# A table of crystals of space group P3m1 with their lattice parameter a, formation energy and density

For 7 crystals of space group P3m1, the lattice parameter a, formation energy and density given below were calculated with WC using ABINIT.

| crystal | a (Å) | formation energy (eV/atom) | density (g/cm³) |
|---|---|---|---|
| LiAlTe2 | 4.0323 | −0.593 | 4.596 |
| LiInTe2 | 4.2458 | −0.488 | 5.354 |
| AlGa2SbAs2 | 4.1238 | −0.227 | 4.882 |
| GaIn3N4 | 3.4528 | −0.104 | 6.718 |
| Si5Ge | 3.8661 | 0.007 | 2.887 |
| Si5Sn | 3.9656 | 0.103 | 3.236 |
| In3BN4 | 3.3371 | 0.145 | 6.460 |

Of all entries, In3BN4 has the highest formation energy (0.145 eV/atom) and LiAlTe2 has the lowest (−0.593 eV/atom). A larger lattice parameter a tends to go with a lower formation energy in this table. Si5Sn and GaIn3N4 go against this tendency: Si5Sn has the larger lattice parameter a (3.9656 Å against 3.4528 Å), yet its formation energy, 0.103 eV/atom, is higher than that of GaIn3N4, −0.104 eV/atom.